Using r2SCAN in the unnamed plane-wave code, the change in volume per atom and distance to the site's neighbours were calculated for 14 point defects in crystals that contain oxygen, and the results are tabulated below.

```
crystal  crystal structure                      defect  change in volume (%)  mean distance to neighbours (Å)
Ga2O3                 C2/m                      25% Ni                −2.062                             1.96
Cu2GeO4           I4_1/amd  Fe-doped, cell of 28 atoms                −1.860                             2.00
ReO3             ReO3 type   V-doped, cell of 32 atoms                −0.868                             1.88
Ta2O5                 Pmmn                    12.5% Pt                −0.808                             1.96
In2CO                  R3m   N-doped, cell of 28 atoms                −0.383                             2.19
CaSb2O6              P-31m                     2.08% N                 0.279                             2.07
Ba2CoO4               Pnma  Pt-doped, cell of 28 atoms                 1.817                             1.93
MgVO3                 Cmcm   S-doped, cell of 40 atoms                 2.022                             2.05
WO3                 P4/nmm  La-doped, cell of 32 atoms                 2.909                             2.33
HfO2                  Pbca   P-doped, cell of 48 atoms                 3.017                             2.47
AlGaO3                 R32  Hg-doped, cell of 40 atoms                 3.689                             2.22
MgO              rock salt  Te-doped, cell of 54 atoms                 4.467                             2.36
NiO                   R-3m  Pb-doped, cell of 28 atoms                 6.239                             2.37
VO2                 rutile                    12.5% Se                21.543                             2.43
```

On the whole, the change in volume per atom rises with the distance to the site's neighbours. Fe-doped Cu2GeO4 and Pt-doped Ba2CoO4 run against this: Fe-doped Cu2GeO4 has the larger distance to the site's neighbours (2.00 Å against 1.93 Å), yet its change in volume per atom is smaller, −1.860 % against 1.817 %.

Ga2O3 with 25% Ni relative to V-doped ReO3 is a further case. Its distance to the site's neighbours is larger (1.96 Å and 1.88 Å respectively), whereas its change in volume per atom is smaller (−2.062 % and −0.868 % respectively). The change in volume per atom of VO2 with 12.5% Se is the largest in the table, at 21.543 %, and that of Ga2O3 with 25% Ni the smallest, at −2.062 %.